Below are 10 films with (100) faces that contain oxygen with their ionisation energy and minimum direct gap, as calculated in GPAW 26.7.0 with LDA. Before these calculations, all structures were relaxed with r2SCAN.

```
crystal         crystal structure    film  ionisation energy (eV)  minimum direct gap (eV)
Bi2O3(100)                 P2_1/c  10.8 Å                   4.512                      2.6
CuBiSeO(100)               P4/nmm   7.8 Å                   4.518                      0.5
ZnSn2O3(100)                 C2/m   4.4 Å                   4.871                      0.9
Sr2ZrTiO6(100)               I4/m  11.2 Å                   6.467                      2.9
Zn2AgBO4(100)               I-42m   4.7 Å                   6.607                      1.1
HfSnO4(100)                  Cmmm  10.2 Å                   7.589                      1.2
ZrO2(100)                P4_2/mnm   9.7 Å                   7.824                      3.8
HfO2(100)                  rutile  12.0 Å                   7.986                      3.9
SiO2(100)                P4_12_12   5.0 Å                   8.602                      6.2
SiGeO4(100)                  P2_1   4.3 Å                   8.611                      4.3
```

The ionisation energy ranges from 4.512 eV for Bi2O3(100) up to 8.611 eV for SiGeO4(100). On the whole, the minimum direct gap and the ionisation energy go up together: a larger minimum direct gap tends to come with a higher ionisation energy. Bi2O3(100) and ZnSn2O3(100) do not follow this. The minimum direct gap of Bi2O3(100) is larger (2.6 eV versus 0.9 eV), but its ionisation energy of 4.512 eV is lower than the 4.871 eV of ZnSn2O3(100).